On the ionisation energy, band gap and electron affinity of films that contain sulfur

The table lists the ionisation energy, band gap and electron affinity of 8 films that contain sulfur, calculated with AM05 in SIESTA 5.4.2. Before these calculations, the structures were relaxed with r2SCAN.

| crystal | crystal structure | film | ionisation energy (eV) | band gap (eV) | electron affinity (eV) |
|---|---|---|---|---|---|
| Lu2S3(0001) | R-3c | 9.0 Å | 6.838 | 2.4 | 4.42 |
| Cd5SeS4(11-20) | R3m | 6.2 Å | 5.664 | 1.9 | 3.72 |
| CdPbTeS(11-20) | R3m | 8.4 Å | 4.828 | 1.2 | 3.59 |
| Zn2Cd3Se2S3(11-20) | R3m | 8.1 Å | 5.874 | 2.0 | 3.92 |
| SrS(001) | rock salt | 9.0 Å | 4.153 | 2.6 | 1.53 |
| Cd4TeS3(11-20) | R-3m | 3.9 Å | 5.166 | 1.3 | 3.89 |
| AlGaS3(001) | C2/m | 20.3 Å | 6.246 | 1.5 | 4.72 |
| Zn3SO2(110) | Cmc2_1 | 10.2 Å | 6.295 | 1.9 | 4.38 |

The band gap does not follow the ionisation energy in any recognisable way within this table. Among the crystals, 4 contain cadmium. Their band gaps average 1.6 eV, those of the others 2.1 eV.